## Computed elastic constant C44, elastic constant C33, mean nearest-neighbour distance and Young's modulus for crystals of space group P-6m2

The following table summarizes the elastic constant C44, elastic constant C33, mean nearest-neighbour distance and Young's modulus calculated for 6 crystals of space group P-6m2, where every calculation used rev-vdW-DF2 in CP2K 2026.2.

```
crystal	C44 (GPa)	C33 (GPa)	mean nearest-neighbour distance (Å)	Young's modulus (GPa)
GeSiC2	5.10	28	1.830	109.6
WSeS	15.45	51	2.485	95.2
TaMoS4	12.40	66	2.442	89.1
Ca3Te2Se	24.26	95	3.102	64.9
ReSeS	17.99	64	2.475	51.8
TaCdSe2	5.25	71	2.700	50.2
```

A larger mean nearest-neighbour distance is mostly found in crystals whose elastic constant C33 is also higher. Not all pairs follow the trend. For TaMoS4, the elastic constant C33 is higher than for WSeS (66 GPa against 51 GPa), while the mean nearest-neighbour distance of TaMoS4 (2.442 Å) is smaller than that of WSeS (2.485 Å). Among the crystals in the table, Ca3Te2Se has the largest mean nearest-neighbour distance (3.102 Å), whereas GeSiC2 has the smallest (1.830 Å).